**Density and volume per atom of crystals that contain magnesium**

This section reports the density and volume per atom of 11 crystals that contain magnesium. The values were computed at the PBE level using VASP 6.6.1. The mean atomic mass requires no calculation of the crystal. It is fixed by the composition.

| crystal | structure | density (g/cm³) | mean atomic mass (u) | volume per atom (Å³) |
|---|---|---|---|---|
| Mg3H | P6_3/mcm | 1.78 | 18 | 17.2 |
| Mg3Te2 | P4/mmm | 2.47 | 66 | 44.2 |
| MgBe2SeO2 | P-6m2 | 3.25 | 26 | 13.1 |
| MgZrH5 | P4/mmm | 3.68 | 17 | 7.8 |
| MgSi2N | R-3m | 2.60 | 24 | 15.1 |
| MgZn4O | C2/m | 4.24 | 50 | 19.7 |
| Mg2B | cubic Laves | 1.71 | 20 | 19.2 |
| Mg2S | I4/m | 2.22 | 27 | 20.1 |
| Mg2PtB6 | R-3m | 4.17 | 34 | 13.7 |
| Ba2Mg | P6/mmm | 3.69 | 100 | 44.9 |
| Mg3S2O | Ama2 | 2.64 | 26 | 16.1 |

The volume per atom ranges from 7.8 Å³ for MgZrH5 to 44.9 Å³ for Ba2Mg. Crystals with a larger volume per atom tend to have a higher mean atomic mass as well. The tendency does not hold for Mg2B and Mg2PtB6. Of the two, Mg2B has the larger volume per atom, at 19.2 Å³ compared with 13.7 Å³. Its mean atomic mass, however, is lower: 20 u compared with 34 u. PBE usually overestimates volumes slightly. As a result, it gives densities that are slightly too low.